Band gaps in crystals that contain phosphorus

For this comparison I took 8 crystals that contain phosphorus and calculated their band gaps with M06-HF, using VASP. I used crystal structures that had already been relaxed with r2SCAN. The mean atomic mass is not a result of the calculations. I read it off the formula.

\begin{tabular}{lrrr}
\hline
crystal & structure & band gap (eV) & mean atomic mass (u) \\
\hline
Sn2AsP & R3m & 5.37 & 85.8 \\
InP & zinc blende & 5.44 & 72.9 \\
AlGa2InP4 & P-4m2 & 5.95 & 50.6 \\
Ga2PN & Pmc2\_1 & 6.21 & 46.1 \\
Al2AsP & R3m & 6.04 & 40.0 \\
CuPN2 & I-42d & 10.17 & 30.6 \\
Al2PN & Pmc2\_1 & 5.94 & 24.7 \\
B2PN & Pmc2\_1 & 6.32 & 16.7 \\
\hline
\end{tabular}

Crystals with a larger band gap mostly turn out to have a lower mean atomic mass. Ga2PN and Al2PN break the pattern. With 6.21 eV, Ga2PN has the larger band gap (against 5.94 eV for Al2PN), while its mean atomic mass of 46.1 u is higher than the 24.7 u of Al2PN. Down the group, the band gap changes without a consistent direction: B2PN 6.32 eV, Al2PN 5.94 eV, Ga2PN 6.21 eV.